**Crystals of space group P4/mmm that contain oxygen: calculated band gaps**

We calculate the band gaps of 8 crystals of space group P4/mmm that contain oxygen with RPBE, using SIESTA, and collect the results in the table below. Before these calculations, another method, r2SCAN, relaxed the structures. The column with the mean atomic mass follows from the formula and does not depend on the calculations.

| crystal | mean atomic mass (u) | band gap (eV) |
|---|---|---|
| MgHfAl2O6 | 35.3 | 2.49 |
| NaLaTi2O6 | 35.4 | 1.98 |
| CaHfAl2O6 | 36.9 | 2.26 |
| SrHfAl2O6 | 41.6 | 2.22 |
| HfAl2SnO6 | 44.7 | 1.60 |
| W3MoO12 | 52.5 | 0.17 |
| HfAl2PbO6 | 53.6 | 2.22 |
| BaSrHf2O6 | 67.8 | 3.72 |

BaSrHf2O6 has the largest band gap in the table, 3.72 eV, and W3MoO12 has the smallest, 0.17 eV. Knowing the mean atomic mass of a crystal here tells you little about its band gap. Only one element changes in MgHfAl2O6 2.49 eV, CaHfAl2O6 2.26 eV, SrHfAl2O6 2.22 eV, moving down its group, and each step lowers the band gap.

Measured band gaps are usually larger than those that RPBE gives. The results do not show whether all of these crystals can be made. Some are known only from calculations.